Crystals of three elements: product of resistivity and mean free path and Fermi velocity

We report calculated product of resistivity and mean free path and Fermi velocity for 17 crystals of three elements. Calculations used PBEsol in VASP 6.6.1.

```
crystal     structure  resistivity × mean free path (×10⁻¹⁶ Ω m²)  mean Fermi velocity (×10⁵ m/s)
YNiC2            Amm2                                        20.6                            3.56
MoSiC2            R3m                                        18.9                            3.14
MnNiSb   half-Heusler                                        15.4                            8.07
NbVN2            P3m1                                        15.1                            2.71
TaVGe            P3m1                                        14.3                            3.11
MnFe2Ge       Heusler                                        12.7                            1.36
ZrAlCu2       Heusler                                        12.1                            7.18
ScVN2            R-3m                                        11.3                            3.48
LiInPt2        P4/mmm                                        10.3                            8.07
TiNbN2            R3m                                         9.8                            4.11
LiIn2Ir       Heusler                                         9.7                            8.97
InNiAu2        P4/mmm                                         9.0                            5.36
TiWC2            Pmm2                                         8.5                            2.66
FeNi2Pt          P2/m                                         7.0                            2.81
TaNbAl2       Heusler                                         7.0                            4.08
FeNiMo           P3m1                                         6.2                            3.06
CoNiPt2           R3m                                         6.1                            3.54
```

Fermi velocity varies independently of product of resistivity and mean free path across the listed crystals, as far as the table shows. Among the listed crystals, Fermi velocity is highest for LiIn2Ir (8.97 ×10⁵ m/s) and lowest for MnFe2Ge (1.36 ×10⁵ m/s).